## Table of density of states near the Fermi level and shear modulus for elemental crystals

This table covers 15 elemental crystals. For each crystal it gives density of states near the Fermi level and shear modulus, as calculated with PBE in ABINIT 10.8.3.

| crystal | structure | DOS within 0.2 eV of the Fermi level (states/eV per atom) | shear modulus (GPa) |
|---|---|---|---|
| Ir | fcc | 0.963 | 225 |
| Re | fcc | 0.860 | 187 |
| W | bcc | 0.448 | 148 |
| Mo | bcc | 0.627 | 120 |
| Ta | bcc | 1.349 | 66 |
| Pt | fcc | 1.896 | 54 |
| As | Pm-3m | 0.439 | 39 |
| Ti | fcc | 1.724 | 36 |
| Ge | Pm-3m | 0.484 | 24 |
| Al | hcp | 0.413 | 21 |
| Au | fcc | 0.292 | 19 |
| Sn | Pm-3m | 0.598 | 13 |
| Ba | bcc | 1.257 | 5 |
| Na | bcc | 0.457 | 3 |
| K | bcc | 0.738 | 1 |

Sorting the table by the density of states near the Fermi level does not bring the shear moduli into any clear order. The shear modulus is highest for Ir (225 GPa). It is lowest for K (1 GPa).